Band gaps across crystals that contain boron

Here are the band gaps of 8 crystals that contain boron, as obtained from DD-r2SCANH calculations with the unnamed code. The crystal structures were relaxed with r2SCAN beforehand, and these calculations use those geometries. The mean atomic mass is given by the composition, so it does not come out of the calculations.

```
crystal      structure  mean atomic mass (u)  band gap (eV)
BP            wurtzite                  20.9           1.75
B4AsP3              Cm                  26.4           1.78
B4As3P              Cm                  37.4           1.80
B2AsP               Cm                  31.9           1.81
BAs           wurtzite                  42.9           1.85
GaAg2BSe4          I-4                  76.5           2.10
GaAg2BSe2S2         C2                  64.8           2.56
GaAg2BS4           I-4                  53.1           3.12
```

There is a tendency for the mean atomic mass to be higher where the band gap is larger. An exception to this is GaAg2BS4 compared with GaAg2BSe4. Its band gap is larger (3.12 eV against 2.10 eV), and still its mean atomic mass (53.1 u) is lower than that of GaAg2BSe4 (76.5 u). GaAg2BS4 has the largest band gap in the table at 3.12 eV, and BP the smallest band gap at 1.75 eV.